Crystals that contain bismuth: calculated density and mean nearest-neighbour distance

Using GPAW 26.7.0, I obtained the density and mean nearest-neighbour distance of 12 crystals that contain bismuth at the PBEsol level. These calculated values are listed in the table. The mean atomic mass column requires no calculation, as it is determined by the formula of each crystal.

| crystal | mean atomic mass (u) | density (g/cm³) | mean nearest-neighbour distance (Å) |
|---|---|---|---|
| AuBi3 (Cu3Au type) | 206.0 | 12.73 | 3.362 |
| Au2SnBi (P-6m2) | 180.4 | 12.47 | 2.836 |
| BiSb (P2/m) | 165.4 | 8.49 | 2.964 |
| InBiTe (P3m1) | 150.5 | 8.19 | 3.060 |
| In2Bi (P6_3/mmc) | 146.2 | 8.80 | 3.171 |
| LaLuBiP (R3m) | 138.5 | 8.43 | 2.915 |
| AlGaBi2 (R3m) | 128.7 | 6.71 | 2.741 |
| Cd2Ge2Bi2AsP (C2) | 111.7 | 6.58 | 2.525 |
| Al3Bi2As (P3m1) | 95.6 | 5.52 | 2.602 |
| In4BiP3 (I4mm) | 95.1 | 6.58 | 2.730 |
| Bi2O3 (P-42_1c) | 93.2 | 9.24 | 2.130 |
| FeRuBi2O6 (R-3m) | 67.1 | 8.82 | 2.057 |

At 3.362 Å, the mean nearest-neighbour distance of AuBi3 is the largest in the table. The smallest mean nearest-neighbour distance, 2.057 Å, belongs to FeRuBi2O6. As a rule, though not without exception, a crystal with a higher mean atomic mass also has a larger mean nearest-neighbour distance here. An exception is Au2SnBi: its mean atomic mass of 180.4 u is higher than that of In2Bi (146.2 u), but its mean nearest-neighbour distance is smaller, 2.836 Å compared with 3.171 Å.